Calculated electron affinity, ionisation energy and band gap of films that contain indium

The table lists the electron affinity, ionisation energy and band gap of 10 films that contain indium, calculated with PBE in SIESTA 5.4.2. The crystal structures had been relaxed beforehand with PBEsol.

```
crystal          crystal structure    film  electron affinity (eV)  ionisation energy (eV)  band gap (eV)
GaIn2P3(100)                 I-4m2   6.1 Å                    4.67                    5.08            0.4
In2AsP(11-20)                  R3m   6.3 Å                    4.45                    4.97            0.5
AlIn4As3P2(100)                 C2   9.4 Å                    3.31                    4.29            1.0
YAl2InN4(11-20)                R3m   4.7 Å                    3.11                    4.13            1.0
GaIn2Sb3(11-20)               P3m1   4.5 Å                    3.53                    4.68            1.2
GaIn4P5(100)                  Imm2   8.2 Å                    3.78                    5.11            1.3
InP(110)               zinc blende   8.3 Å                    3.71                    5.09            1.4
GaInAs2(010)                    Cm   4.1 Å                    3.42                    5.08            1.7
AlGaIn2As4(010)                 Cm   4.2 Å                    3.41                    5.13            1.7
GaInO3(0001)                   R-3  14.1 Å                    4.32                    6.15            1.8
```

The band gap is mostly larger where the ionisation energy is higher, though not in every case. The tendency does not hold for GaIn2P3(100) and AlIn4As3P2(100). The ionisation energy of GaIn2P3(100) is higher, 5.08 eV against 4.29 eV, but its band gap, 0.4 eV, is smaller than that of AlIn4As3P2(100), 1.0 eV. The tendency also fails for GaIn4P5(100) relative to GaInAs2(010). With a higher ionisation energy of 5.11 eV compared with 5.08 eV, GaIn4P5(100) nevertheless shows a smaller band gap, 1.3 eV against 1.7 eV.